### Films that contain bismuth: minimum direct gap, electron affinity and ionisation energy

This table holds minimum direct gap, electron affinity and ionisation energy of 6 films that contain bismuth. None of it is measured. I calculated everything with LDA in the unnamed code.

```
crystal	crystal structure	film	minimum direct gap (eV)	electron affinity (eV)	ionisation energy (eV)
Bi2SeO2(100)	I4/mmm	3.9 Å	1.488	3.7	5.159
BaBiClO2(100)	Cmcm	8.7 Å	1.665	3.3	4.921
AlGaBiAs(11-20)	R3m	8.4 Å	0.690	4.1	4.758
YBiTeO2(100)	I4mm	3.9 Å	1.593	3.1	4.667
Ga2BiAs(11-20)	R3m	10.5 Å	0.265	4.3	4.553
ZnBi(001)	Pbca	4.1 Å	0.807	3.7	4.261
```

The electron affinity is largest for Ga2BiAs(11-20), with 4.3 eV, and smallest for YBiTeO2(100), with 3.1 eV. The electron affinity and the minimum direct gap tend to move in opposite directions here. One exception: BaBiClO2(100) has a larger electron affinity than YBiTeO2(100), 3.3 eV against 3.1 eV, but its minimum direct gap is larger, 1.665 eV against 1.593 eV. Mean electron affinity: 3.4 eV for the 3 crystals that contain oxygen, 4.0 eV for the rest.